Here are 10 crystals of space group F-43m, each with its band gap and lattice parameter a. None of these numbers is measured. They come from BLYP calculations that I ran in SIESTA 5.4.2.

| crystal | band gap (eV) | a (Å) |
|---|---|---|
| TiAlCuIr | 0.00 | 6.19 |
| CsRbSiF6 | 6.96 | 8.88 |
| ZnIn4CdO8 | 0.79 | 9.35 |
| Be5Au | 0.00 | 6.09 |
| Be5Pd | 0.00 | 6.03 |
| TiAlNiCu | 0.00 | 6.03 |
| MgZrAlIr | 0.78 | 6.54 |
| Be5Pt | 0.00 | 6.02 |
| CsRbGeF6 | 5.58 | 9.05 |
| TiGeO4 | 3.98 | 8.30 |

Crystals with a larger band gap mostly turn out to have a larger lattice parameter a as well. CsRbSiF6 and ZnIn4CdO8 break the pattern. With 6.96 eV, CsRbSiF6 has the larger band gap (against 0.79 eV for ZnIn4CdO8), while its lattice parameter a of 8.88 Å is smaller than the 9.35 Å of ZnIn4CdO8. The band gap barely separates ZnIn4CdO8 (0.79 eV) from MgZrAlIr (0.78 eV). The lattice parameter a does, at 9.35 Å against 6.54 Å. Averaging the lattice parameter a gives 6.05 Å for the 3 crystals that contain beryllium and 7.76 Å for all the others.

Calculations like these cannot tell us whether all of these crystals can actually be made, and some of them exist only on paper.